### Maximum atomic spin moment and gap between filled and empty levels across point defects in crystals that contain yttrium

We ran HSE06 in VASP on 11 point defects in crystals that contain yttrium. What came out is the maximum atomic spin moment and gap between filled and empty levels you see in the table. Structures first, then these numbers. The structures were relaxed with r2SCAN.

| crystal | crystal structure | defect | max. spin moment of an atom (μB) | gap between filled and empty levels (eV) |
|---|---|---|---|---|
| YTaO4 | P2/c | Ru-doped, cell of 24 atoms | 2.06 | 2.58 |
| YVO4 | I4_1/amd | Ru-doped, cell of 36 atoms | 0.69 | 1.80 |
| BaY2O4 | spinel | Ba vacancy, cell of 27 atoms | 0.43 | 1.43 |
| YSiTe3 | – | Si-on-Te antisite, sheet, cell of 40 atoms | 0.44 | 1.41 |
| LaY2Sc3O9 | Cm | Ca-doped, cell of 30 atoms | 0.61 | 1.36 |
| Y2O3 | P-3m1 | 5.56% As | 0.33 | 1.27 |
| YAlO3 | Pnma | Zn-doped, cell of 40 atoms | 0.18 | 0.83 |
| YN | rock salt | Si-doped, cell of 54 atoms | 0.22 | 0.00 |
| Y2Sc2InN5 | R3m | Si-doped, cell of 30 atoms | 0.22 | 0.00 |
| YSc2In3N6 | Cm | Sc vacancy (site 1 of 2), cell of 23 atoms | 0.36 | 0.00 |
| YSc2InN4 | I4/mmm | Y vacancy, cell of 31 atoms | 0.36 | 0.00 |

Put the gap between filled and empty levels next to the maximum atomic spin moment. Mostly, when one goes up, so does the other. But look at Zn-doped YAlO3 and the Sc vacancy in YSc2In3N6. Zn-doped YAlO3 has the larger gap between filled and empty levels, 0.83 eV against 0.00 eV. Yet its maximum atomic spin moment is smaller: 0.18 μB against 0.36 μB.